## Calculated maximum atomic spin moment and formation energy of crystals of space group Fmm2

For 9 crystals of space group Fmm2, the table gives the maximum atomic spin moment and formation energy. The calculations used PBE+U as implemented in VASP.

```
crystal,max. spin moment of an atom (μB),formation energy (eV/atom)
Mg4Fe6O13,4.20,-2.06
Eu2MgTi3O9,6.63,-3.40
Ca4Ni6SO16,2.08,-1.75
Sr4Fe6O13,4.21,-2.21
Sr4Co6O13,2.95,-1.93
Cd4Co6MoO16,2.98,-1.37
Mg4Fe6MoO16,4.21,-2.09
Sr4Fe6TeO16,4.20,-2.13
Ca4Fe6O13,4.21,-2.23
```

The formation energy tends to fall as the maximum atomic spin moment rises. For Cd4Co6MoO16 and Ca4Ni6SO16 the order is not as expected. Cd4Co6MoO16 has a larger maximum atomic spin moment (2.98 μB against 2.08 μB) and a higher formation energy (−1.37 eV/atom against −1.75 eV/atom). Whether every crystal here can be made is not shown by calculations of this kind. Some of them exist only on paper.